# A table of effective hole mass, volume per atom and effective electron mass for crystals that contain lutetium

The effective hole mass, volume per atom and effective electron mass shown for these 12 crystals that contain lutetium are calculated values, obtained with PBE in the unnamed code.

```json
[
  {"crystal": "LuNbSiGeO8", "structure": "I-4m2", "hole mass (mₑ)": 5.750, "volume per atom (Å³)": 11.582, "electron mass (mₑ)": 2.53},
  {"crystal": "LuCuSeS", "structure": "I4_1md", "hole mass (mₑ)": 0.716, "volume per atom (Å³)": 20.784, "electron mass (mₑ)": 0.20},
  {"crystal": "LuAl2GaO6", "structure": "R3", "hole mass (mₑ)": 1.795, "volume per atom (Å³)": 10.249, "electron mass (mₑ)": 0.35},
  {"crystal": "LuHS", "structure": "P4/nmm", "hole mass (mₑ)": 0.717, "volume per atom (Å³)": 14.465, "electron mass (mₑ)": 0.35},
  {"crystal": "NaLuSeS", "structure": "I4_1md", "hole mass (mₑ)": 0.528, "volume per atom (Å³)": 23.050, "electron mass (mₑ)": 0.37},
  {"crystal": "LuYSe2F2", "structure": "R-3m", "hole mass (mₑ)": 0.416, "volume per atom (Å³)": 20.974, "electron mass (mₑ)": 0.52},
  {"crystal": "Lu2Si3N4O3", "structure": "P-42_1m", "hole mass (mₑ)": 1.573, "volume per atom (Å³)": 11.722, "electron mass (mₑ)": 0.47},
  {"crystal": "LuScO3", "structure": "R-3c", "hole mass (mₑ)": 0.812, "volume per atom (Å³)": 13.680, "electron mass (mₑ)": 0.64},
  {"crystal": "LaLuAl2O6", "structure": "I-42m", "hole mass (mₑ)": 1.122, "volume per atom (Å³)": 10.666, "electron mass (mₑ)": 0.75},
  {"crystal": "LuScSi2O7", "structure": "C2", "hole mass (mₑ)": 2.979, "volume per atom (Å³)": 12.290, "electron mass (mₑ)": 2.32},
  {"crystal": "LaLu2BiO6", "structure": "P-3m1", "hole mass (mₑ)": 1.744, "volume per atom (Å³)": 16.286, "electron mass (mₑ)": 0.53},
  {"crystal": "Lu2AlGaO6", "structure": "R3", "hole mass (mₑ)": 2.528, "volume per atom (Å³)": 11.053, "electron mass (mₑ)": 0.38}
]
```

No other crystal in the table reaches the volume per atom of NaLuSeS, 23.050 Å³, and none falls below that of LuAl2GaO6, 10.249 Å³. As a rule, though not without exceptions, the effective hole mass is smaller where the volume per atom is larger. The rule does not hold for every pair. LuScSi2O7 has a larger volume per atom than LaLuAl2O6 (12.290 Å³ against 10.666 Å³), yet a larger effective hole mass (2.979 mₑ against 1.122 mₑ). The volume per atom of LuNbSiGeO8 is 11.582 Å³, almost that of Lu2Si3N4O3, 11.722 Å³. Their effective hole masses, 5.750 mₑ and 1.573 mₑ, are clearly apart.